# Results for sheets that contain platinum: layer spacing, ionisation energy and band gap

The layer spacing, ionisation energy and band gap of 9 sheets that contain platinum were computed in VASP at the PBE+D3(BJ) level and are listed here.

| crystal | form | layer spacing (Å) | ionisation energy (eV) | band gap (eV) |
|---|---|---|---|---|
| ZrPtSn2Se8 | 2 layers | 6.0114 | 5.696 | 0.372 |
| HfPtSe4 | 2 layers | 5.9624 | 5.165 | 0.414 |
| HfPtS4 | 3 layers | 5.6112 | 5.990 | 0.850 |
| Pt4SnSe10 | 2 layers | 5.1948 | 4.961 | 0.331 |
| Pt5Se8S2 | 2 layers | 4.9789 | 4.903 | 0.302 |
| PtSe2 | 2 layers | 4.9754 | 4.789 | 0.211 |
| PtSeS | 4 layers | 4.7752 | 4.516 | 0.000 |
| PtS2 | 5 layers | 4.7119 | 5.224 | 0.321 |
| NiPtO4 | 2 layers | 4.4039 | 7.281 | 0.494 |

At 7.281 eV, the ionisation energy of NiPtO4 is the highest in the set, and at 4.516 eV, that of PtSeS is the lowest. In most pairs, the crystal with the larger band gap also has the higher ionisation energy. HfPtSe4 and ZrPtSn2Se8 run against this tendency: HfPtSe4 has the larger band gap (0.414 eV against 0.372 eV), yet its ionisation energy is lower, 5.165 eV against 5.696 eV. Of the crystals listed, 6 contain selenium. Their mean ionisation energy is 5.005 eV, while that of the others is 6.165 eV.